Computed maximum shift of a host atom, outward shift of the neighbours and defect formation energy for a set of bismuth vacancies in crystals that contain bismuth

Here you find 10 bismuth vacancies in crystals that contain bismuth with their maximum shift of a host atom, outward shift of the neighbours and defect formation energy, each calculated with SevenNet-l3i5 in SevenNet.

| crystal | crystal structure | defect | max. shift of a host atom (Å) | mean outward shift of neighbours (Å) | defect formation energy (eV) |
|---|---|---|---|---|---|
| Mg2BiO4 | spinel | Bi vacancy, cell of 27 atoms | 0.201 | 0.2 | 6.55 |
| GeBi2O5 | Cmc2_1 | Bi vacancy, cell of 31 atoms | 0.772 | 0.4 | 6.47 |
| Ti4Bi2O11 | C2/m | Bi vacancy, cell of 33 atoms | 0.336 | 0.2 | 5.77 |
| Bi13O20 | I23 | Bi vacancy (4-fold site), cell of 32 atoms | 0.820 | 0.8 | 5.02 |
| Bi2SeO2 | I4/mmm | Bi vacancy, cell of 24 atoms | 0.178 | 0.2 | 3.64 |
| TaBiSN2 | P-6m2 | Bi vacancy, cell of 29 atoms | 0.199 | 0.1 | 1.76 |
| Bi2Sb2Te5Se | – | Bi vacancy (next to 1 Se and 5 Te), sheet, cell of 19 atoms | 1.859 | 0.0 | 1.48 |
| Ga2InBi3 | P3m1 | Bi vacancy (next to 1 Ga and 3 In), cell of 23 atoms | 0.232 | -0.2 | 1.15 |
| Bi | R-3m | Bi vacancy, cell of 31 atoms | 0.248 | -0.2 | 0.88 |
| CsBi2 | cubic Laves | Bi vacancy, cell of 23 atoms | 0.180 | 0.1 | -0.07 |

- In general, a larger outward shift of the neighbours goes with a higher defect formation energy in this table.
- The tendency breaks for the Bi vacancy in Bi13O20 and the Bi vacancy in Mg2BiO4. With 0.8 Å against 0.2 Å, the outward shift of the neighbours of the Bi vacancy in Bi13O20 is larger, yet its defect formation energy (5.02 eV) is lower than that of the Bi vacancy in Mg2BiO4 (6.55 eV).
- Averaged over the 5 crystals that contain oxygen, the defect formation energy comes to 5.49 eV. The other crystals give a mean of 1.04 eV.
- The defect formation energy ranges from -0.07 eV for the Bi vacancy in CsBi2 up to 6.55 eV for the Bi vacancy in Mg2BiO4.

All defects are neutral, and their energies refer to atoms exchanged with the pure elements.